# Computed Young's modulus and minimum optical phonon frequency for crystals that contain germanium

The Young's modulus and minimum optical phonon frequency below are computed values. We got them with PET-OMat-S in UPET, for 17 crystals that contain germanium.

```
crystal             Young's modulus (GPa)  min. optical phonon at Γ (cm⁻¹)
Ge3Sn3N8 (R3)                      147.06                            91.12
Ta3GeN (Cmcm)                      211.90                            78.62
GeSn (C2/m)                         46.93                            41.16
Ni2Pd4Ge3 (Amm2)                   101.67                            54.52
Ge6Te2Se3S (C2/m)                   57.57                          -123.45
NbW2Si5Ge (Cm)                     343.66                           120.37
ZrFe3Mo3Ge6 (Cmm2)                 214.50                            85.11
Si5GeC4 (Imm2)                     301.41                           127.24
Zr4Pt7Ge6 (Im-3m)                   68.64                           -86.97
Ti3W3SiGe2 (P-62m)                 221.35                           119.01
HfW2Si3Ge3 (I4mm)                  270.82                            85.82
Co2PtGe6 (Immm)                     77.84                            75.59
ZrTaSiGe (Pmn2_1)                   94.63                            58.74
SiGePb2 (R3m)                       61.93                            36.94
Lu2AgGe2 (P4/mbm)                  132.69                            32.53
MnFe6Ge (P4/mmm)                   179.39                           123.04
Mn4Co2SiGe (P-4m2)                 259.90                           148.82
```

Put the minimum optical phonon frequency next to the Young's modulus. Mostly, when one goes up, so does the other. But look at MnFe6Ge and HfW2Si3Ge3. MnFe6Ge has the higher minimum optical phonon frequency, 123.04 cm⁻¹ against 85.82 cm⁻¹. Yet its Young's modulus is lower: 179.39 GPa against 270.82 GPa. The minimum optical phonon frequency of NbW2Si5Ge is 120.37 cm⁻¹. For Ti3W3SiGe2 it's 119.01 cm⁻¹. Almost the same. But the Young's modulus is 343.66 GPa for one and 221.35 GPa for the other. Mean Young's modulus: 278.61 GPa for the 3 crystals that contain tungsten, 139.72 GPa for the others. Which crystal has the highest Young's modulus? That's NbW2Si5Ge, at 343.66 GPa. The lowest belongs to GeSn, at 46.93 GPa.

Let's read the phonon table. Any frequency below zero is an imaginary frequency. When one shows up, this form of the structure is not stable.